The following table summarises the Young's modulus and elastic constant C12 obtained so far for 13 crystals that contain silicon. Every value comes from a calculation with PET-MAD-S 1.6, run in UPET 0.3.1.

| crystal | Young's modulus (GPa) | C12 (GPa) |
|---|---|---|
| SiPbP2 (P3m1) | 23.8 | 28.56 |
| Si3Ge9Sn4 (P3m1) | 79.2 | 37.12 |
| Si4Ge7Sn (P3m1) | 103.3 | 45.14 |
| Si7Ge2Sn (R3m) | 113.4 | 46.50 |
| SrSi2 (P4_332) | 66.9 | 52.35 |
| Si5C (P3m1) | 157.2 | 54.31 |
| BSi2As (I-42d) | 185.0 | 65.89 |
| Ga3Pd4Si (R3) | 130.8 | 106.39 |
| Zr5SiN8 (R-3m) | 224.5 | 147.61 |
| SiC (rock salt) | 566.5 | 156.49 |
| ZrHfSi2 (P4/mmm) | 118.1 | 158.53 |
| Si5PbN8 (I-4) | 302.9 | 192.65 |
| SrSiN2 (P4/nmm) | 218.2 | 206.36 |

There is a general tendency for the elastic constant C12 to be higher where the Young's modulus is higher, even if not every crystal follows it. Against this trend, BSi2As combines a higher Young's modulus than ZrHfSi2 (185.0 GPa versus 118.1 GPa) with an elastic constant C12 that is lower (65.89 GPa versus 158.53 GPa). Among these crystals, SiC has the highest Young's modulus, at 566.5 GPa, while SiPbP2 has the lowest, at 23.8 GPa.